Calculated lattice parameter a, band gap and density for crystals of space group I-4 that contain oxygen

We ran LDA calculations in VASP for 8 crystals of space group I-4 that contain oxygen. The table shows the resulting lattice parameter a, band gap and density.

<table>
<tr><th>crystal</th><th>a (Å)</th><th>band gap (eV)</th><th>density (g/cm³)</th></tr>
<tr><td>BeSO4</td><td>4.43</td><td>7.1</td><td>2.59</td></tr>
<tr><td>BeSeO4</td><td>4.60</td><td>4.2</td><td>3.39</td></tr>
<tr><td>YNbGe2O8</td><td>4.83</td><td>2.9</td><td>6.12</td></tr>
<tr><td>BeTeO4</td><td>4.86</td><td>2.6</td><td>3.95</td></tr>
<tr><td>ZrHf2TiO8</td><td>4.96</td><td>3.4</td><td>8.24</td></tr>
<tr><td>Zr2HfTiO8</td><td>4.98</td><td>3.4</td><td>7.02</td></tr>
<tr><td>Ca2WMoO8</td><td>5.16</td><td>3.5</td><td>5.52</td></tr>
<tr><td>SrTiNbPbO6</td><td>5.55</td><td>0.0</td><td>7.25</td></tr>
</table>

Of all entries, ZrHf2TiO8 has the highest density, 8.24 g/cm³. BeSO4 has the lowest one, 2.59 g/cm³. In this table, density and lattice parameter a tend to rise together. Compare ZrHf2TiO8 (density 8.24 g/cm³, lattice parameter a 4.96 Å) with Ca2WMoO8 (density 5.52 g/cm³, lattice parameter a 5.16 Å). Here the crystal with the higher density has the smaller lattice parameter a. The mean density is 3.31 g/cm³ for the 3 crystals that contain beryllium. It is 6.83 g/cm³ for all other entries. Calculations like these do not show which crystals can be made. A few of the crystals listed exist only on paper.